Distance to the site's neighbours, maximum gap near the Fermi level and change in volume per atom of point defects in crystals that contain nitrogen from calculation

For 9 point defects in crystals that contain nitrogen, we calculated the distance to the site's neighbours, maximum gap near the Fermi level and change in volume per atom with r2SCAN, using VASP. The results are given below.

```
crystal   crystal structure                      defect  mean distance to neighbours (Å)  max. gap near the Fermi level (eV)  change in volume (%)
GaN                wurtzite  Ca-doped, cell of 36 atoms                             2.24                                 2.1                  2.79
ScAl2N3                Immm  Sn-doped, cell of 30 atoms                             2.17                                 2.0                  2.82
AlN               rock salt  Si-doped, cell of 54 atoms                             2.04                                 4.0                  0.70
GaAlN2                 R-3m                      25% Ge                             2.14                                 0.9                  2.51
YScAl2N4               P2/m  Ti-doped, cell of 32 atoms                             2.18                                 0.8                 -1.26
GaIn5N6                P3m1  Ti-doped, cell of 36 atoms                             1.95                                 0.4                 -0.85
NaCNO                   R3m  Cd-doped, cell of 32 atoms                             2.61                                 3.3                  3.10
Y3Sc4N7                 R3m                     4.76% C                             2.38                                 0.4                  0.57
YSc2InN4               P2/m                     12.5% O                             2.36                                 1.4                 -0.43
```

Cd-doped NaCNO has the largest change in volume per atom in the table, and Ti-doped YScAl2N4 has the smallest change in volume per atom. The change in volume per atom mostly increases together with the maximum gap near the Fermi level.

The trend does not hold for Si-doped AlN and Sn-doped ScAl2N3. Although the maximum gap near the Fermi level of Si-doped AlN is larger (4.0 eV compared with 2.0 eV), its change in volume per atom is smaller, at 0.70 % against 2.82 %. Crystals that contain yttrium, 3 in number, have a mean change in volume per atom of -0.37 %, whereas the others have one of 1.84 %.